Point defects in crystals that contain cobalt: maximum atomic spin moment and density of states near the Fermi level

Below are 10 point defects in crystals that contain cobalt with their maximum atomic spin moment and density of states near the Fermi level. All values were calculated with PBEsol using SIESTA.

| crystal | crystal structure | defect | max. spin moment of an atom (μB) | DOS within 0.4 eV of the Fermi level (states/eV per atom) |
|---|---|---|---|---|
| Co | hcp | 2.78% Ag, −1.2% biaxial strain in the (0001) plane | 1.606 | 1.0 |
| Fe5Co2Ni3 | P2/m | 20% Pt | 2.758 | 1.0 |
| Al4CoNiRh2 | P4/mmm | Al-on-Co antisite, cell of 32 atoms | 0.318 | 0.5 |
| Mn2CoNiP2 | P2_1/m | 25% Fe | 2.357 | 0.6 |
| Co5Ni4Pd | P3m1 | 25% Fe | 2.408 | 1.1 |
| FeCoPt2 | Cmmm | 25% Ni | 3.030 | 1.0 |
| Fe6Co5Ni | Pmmm | 16.7% Cu | 2.740 | 0.7 |
| HfCo2 | cubic Laves | Pt-doped, cell of 24 atoms | 0.304 | 1.3 |
| Co3Ni4Cu | P3m1 | 25% Pd | 1.778 | 1.1 |
| YCo5 | P6/mmm | 10% Fe | 2.443 | 1.3 |

The 6 crystals that contain nickel have a mean density of states near the Fermi level of 0.8 states/eV per atom, against 1.1 states/eV per atom for the others. No clear link between the maximum atomic spin moment and the density of states near the Fermi level appears in these data.